# Crystals that contain scandium compared by density and mean nearest-neighbour distance

The rows hold 12 crystals that contain scandium. Their density and mean nearest-neighbour distance are calculated values, obtained with MACE-MPA-0 in MACE. Mean atomic masses follow from the formulas. They are not results of the calculations.

| crystal | mean atomic mass (u) | density (g/cm³) | mean nearest-neighbour distance (Å) |
|---|---|---|---|
| ScNb2AlPb4O12 (Amm2) | 64 | 7.8 | 2.053 |
| ScSn2BiO6 (P4/mmm) | 59 | 6.6 | 2.215 |
| Y2ScInO6 (R3) | 43 | 5.3 | 2.153 |
| Sc3Si2N3O4 (I-4m2) | 25 | 4.2 | 1.924 |
| ScTaPt2 (Amm2) | 154 | 14.6 | 2.682 |
| YScNb2O8 (P1) | 37 | 5.2 | 2.033 |
| ScNbO2 (R-3m) | 42 | 6.2 | 2.204 |
| Lu2Sc2Si3 (P-6m2) | 75 | 4.9 | 2.663 |
| YSc3AlGaN6 (C2) | 34 | 4.9 | 2.125 |
| Sc3GaN4 (Pmm2) | 33 | 4.2 | 2.079 |
| Sc3In2N5 (R3m) | 43 | 4.7 | 2.135 |
| ScCo6AsP3 (P-6m2) | 51 | 7.2 | 2.284 |

Averaged over the 4 crystals that contain nitrogen, the density is 4.5 g/cm³. Over all other crystals it is 7.2 g/cm³. Sort the rows by density, and the mean atomic mass mostly rises along with it.

Exceptions exist. Take ScNbO2: its density, 6.2 g/cm³, is higher than that of Lu2Sc2Si3, 4.9 g/cm³. Yet its mean atomic mass, 42 u, is lower than that of Lu2Sc2Si3, 75 u. Lu2Sc2Si3 is less dense than ScNbO2, although its atoms are heavier. They take up more room: 25.17 Å³ per atom, against 11.32 Å³. Density is mean atomic mass over volume per atom, so this explains it fully.

Not every crystal here is known to be makeable. Calculations of this kind cannot tell, and some exist only on paper.